Calculated maximum gap near the Fermi level and distance to the site's neighbours for point defects in crystals that contain oxygen

We calculated the maximum gap near the Fermi level and distance to the site's neighbours of 12 point defects in crystals that contain oxygen with PBE in VASP 6.6.1, and the table collects the results.

```
crystal   crystal structure                      defect  max. gap near the Fermi level (eV)  mean distance to neighbours (Å)
RbLaO2                 R-3m   S-doped, cell of 28 atoms                                3.42                           2.9111
La5YO9                 P3m1                      20% Zr                                2.72                           2.3525
MnO2                 P4_2nm  Cl-doped, cell of 36 atoms                                0.36                           2.1909
MgZn3O4                P3m1                    8.33% In                                0.87                           2.1170
Li2HfWO6                 R3  Sc-doped, cell of 40 atoms                                2.95                           2.1162
ZrHfO4                P-4m2   N-doped, cell of 24 atoms                                2.90                           2.0899
In2O3                  R-3c  Ga-doped, cell of 30 atoms                                0.98                           2.0815
ScZnInO4                R3m  Ti-doped, cell of 28 atoms                                1.74                           1.9371
WO3                    Cmcm   V-doped, cell of 32 atoms                                1.40                           1.9263
MgZn5O6                  R3  Ga-doped, cell of 24 atoms                                0.87                           1.9156
NaMgBO3                C2/c  Si-doped, cell of 36 atoms                                1.13                           1.6278
SiO2                    I-4   B-doped, cell of 36 atoms                                5.22                           1.4627
```

Among these crystals, Cl-doped MnO2 has the smallest maximum gap near the Fermi level, 0.36 eV, while that of B-doped SiO2 is largest, 5.22 eV. Sorting the crystals by distance to the site's neighbours gives no clear pattern in their maximum gap near the Fermi level.